Scope: 8 crystals of space group Pm. Quantities: formation energies. Method: PBE, run in CP2K. The column for mean atomic mass follows directly from each formula and involves no calculation of the crystal. Whether all listed crystals can be made is not established by these calculations. Some are known only on paper.

```json
[
  {"crystal": "Ga2Hg3Pt3", "mean atomic mass (u)": 166, "formation energy (eV/atom)": -0.17},
  {"crystal": "GaIn5Sb2As4", "mean atomic mass (u)": 99, "formation energy (eV/atom)": -0.19},
  {"crystal": "Ni3Pt5Si7Ge", "mean atomic mass (u)": 89, "formation energy (eV/atom)": -0.57},
  {"crystal": "GaIn5As4P2", "mean atomic mass (u)": 84, "formation energy (eV/atom)": -0.22},
  {"crystal": "Al3Ga3Ni2Pt2", "mean atomic mass (u)": 80, "formation energy (eV/atom)": -0.63},
  {"crystal": "IrRu7Si6Ge2", "mean atomic mass (u)": 76, "formation energy (eV/atom)": -0.49},
  {"crystal": "HfTiCo3Si3Ge", "mean atomic mass (u)": 62, "formation energy (eV/atom)": -0.41},
  {"crystal": "AlGa2BAs4", "mean atomic mass (u)": 60, "formation energy (eV/atom)": -0.17}
]
```

Averaged over the 3 crystals that contain arsenic, the formation energy is −0.19 eV/atom. Over the remaining crystals it is −0.45 eV/atom. In this table, the mean atomic mass and the formation energy show no clear relation.